Results for crystals that contain boron: maximum zone-centre phonon frequency without LO shift and mean nearest-neighbour distance

Calculations with r2SCAN in the unnamed code provided the maximum zone-centre phonon frequency without LO shift and mean nearest-neighbour distance of 9 crystals that contain boron, which are listed in the table below.

<table>
<tr><th>crystal</th><th>structure</th><th>max. phonon at Γ, no LO shift (cm⁻¹)</th><th>mean nearest-neighbour distance (Å)</th></tr>
<tr><td>B13C2</td><td>R-3m</td><td>1574.64</td><td>1.63</td></tr>
<tr><td>Ge2B13</td><td>R-3m</td><td>971.60</td><td>1.80</td></tr>
<tr><td>In3BN4</td><td>P-43m</td><td>689.24</td><td>1.84</td></tr>
<tr><td>Sc3AlBN5</td><td>Cm</td><td>1173.76</td><td>1.87</td></tr>
<tr><td>InB3As4</td><td>P-43m</td><td>601.46</td><td>2.21</td></tr>
<tr><td>LiAgB2Se4</td><td>I-4</td><td>591.63</td><td>2.21</td></tr>
<tr><td>AgBSe2</td><td>I-42d</td><td>578.17</td><td>2.23</td></tr>
<tr><td>HfTiB2</td><td>P4/mmm</td><td>623.55</td><td>2.34</td></tr>
<tr><td>Sc3InB</td><td>Pm-3m</td><td>460.38</td><td>2.53</td></tr>
</table>

The table shows a tendency for the mean nearest-neighbour distance to be smaller in crystals whose maximum zone-centre phonon frequency without LO shift is higher. One counterexample is HfTiB2, whose maximum zone-centre phonon frequency without LO shift of 623.55 cm⁻¹ is higher than that of LiAgB2Se4 (591.63 cm⁻¹). Its mean nearest-neighbour distance of 2.34 Å is nevertheless larger than the 2.21 Å found for LiAgB2Se4. The largest mean nearest-neighbour distance in the table belongs to Sc3InB (2.53 Å), the smallest to B13C2 (1.63 Å).